Crystals that contain germanium: density and volume per atom

This table holds calculated values for 10 crystals that contain germanium. It gives their density and volume per atom. CHGNet 0.3.0 in the chgnet package was used.

```
crystal             density (g/cm³)  volume per atom (Å³)
Pt2SiGe (Pmn2_1)             12.281                  16.6
MnRh2Ge (Heusler)             9.796                  14.1
Ni2Ge (Pnma)                  8.825                  11.9
TiCo6Ge6 (P6/mmm)             8.236                  13.0
HfGe (zinc blende)            7.242                  28.8
ZnCdGeO4 (Pmc2_1)             6.712                  11.1
Sc2GeTe4 (I-4m2)              5.479                  29.1
MgGeO3 (Cmcm)                 5.060                   9.5
GeO2 (Pccn)                   3.501                  16.5
GeO2 (C2)                     2.918                  19.8
```

No clear tendency connects the volume per atom with the density in these crystals. Divide the mean atomic mass by the volume per atom to get the density. For u and Å³, the factor 1.6605 converts the result to g/cm³.